## Results for crystals of space group P2/m: Young's modulus and volume per atom

For this sheet I ran PET-OMAD-S calculations in UPET on 10 crystals of space group P2/m. The table gives the resulting Young's modulus and volume per atom.

```json
[
  {"crystal": "YScAlN3", "Young's modulus (GPa)": 318.6, "volume per atom (Å³)": 11.33},
  {"crystal": "HfW3O8", "Young's modulus (GPa)": 269.2, "volume per atom (Å³)": 11.39},
  {"crystal": "Al2CuPt", "Young's modulus (GPa)": 154.1, "volume per atom (Å³)": 13.96},
  {"crystal": "Pt8Si3Ge", "Young's modulus (GPa)": 150.3, "volume per atom (Å³)": 15.55},
  {"crystal": "GaCu7", "Young's modulus (GPa)": 119.1, "volume per atom (Å³)": 11.72},
  {"crystal": "BaMg2N2", "Young's modulus (GPa)": 102.8, "volume per atom (Å³)": 18.00},
  {"crystal": "Nb7V", "Young's modulus (GPa)": 63.0, "volume per atom (Å³)": 17.01},
  {"crystal": "Sn3TeSe2", "Young's modulus (GPa)": 57.4, "volume per atom (Å³)": 27.95},
  {"crystal": "GeSn3", "Young's modulus (GPa)": 49.8, "volume per atom (Å³)": 31.66},
  {"crystal": "CsRbCd8As6", "Young's modulus (GPa)": 47.5, "volume per atom (Å³)": 26.96}
]
```

I find the highest Young's modulus for YScAlN3 (318.6 GPa) and the lowest for CsRbCd8As6 (47.5 GPa). The Young's modulus and the volume per atom tend to move in opposite directions: where the Young's modulus is higher, the volume per atom is mostly smaller. The tendency does not hold for Al2CuPt and GaCu7: although the Young's modulus of Al2CuPt (154.1 GPa) is higher than that of GaCu7 (119.1 GPa), the volume per atom of Al2CuPt (13.96 Å³) is larger than that of GaCu7 (11.72 Å³).